For this exercise I calculated the band gap, in-plane Young's modulus and mean nearest-neighbour distance of 7 single layers that contain fluorine with r2SCAN, running VASP, and collected the results in the table below.

| crystal | band gap (eV) | in-plane Young's modulus (N/m) | mean nearest-neighbour distance (Å) |
|---|---|---|---|
| KF | 5.9 | 35.2 | 2.60 |
| CdF2 | 4.6 | 41.2 | 2.26 |
| RbF | 5.5 | 30.5 | 2.76 |
| CsF | 5.1 | 24.1 | 2.90 |
| PbClF | 4.0 | 53.5 | 2.70 |
| CaSnI2F2 | 2.7 | 54.4 | 2.71 |
| SrSnI2F2 | 2.6 | 49.9 | 2.79 |

No crystal in the table has a band gap above that of KF (5.9 eV) or below that of SrSnI2F2 (2.6 eV). Crystals with a higher in-plane Young's modulus mostly have a smaller band gap. Compare KF with CsF: with in-plane Young's modulus values of 35.2 N/m and 24.1 N/m, the in-plane Young's modulus of KF is higher. Its band gap, however, is larger, at 5.9 eV against 5.1 eV.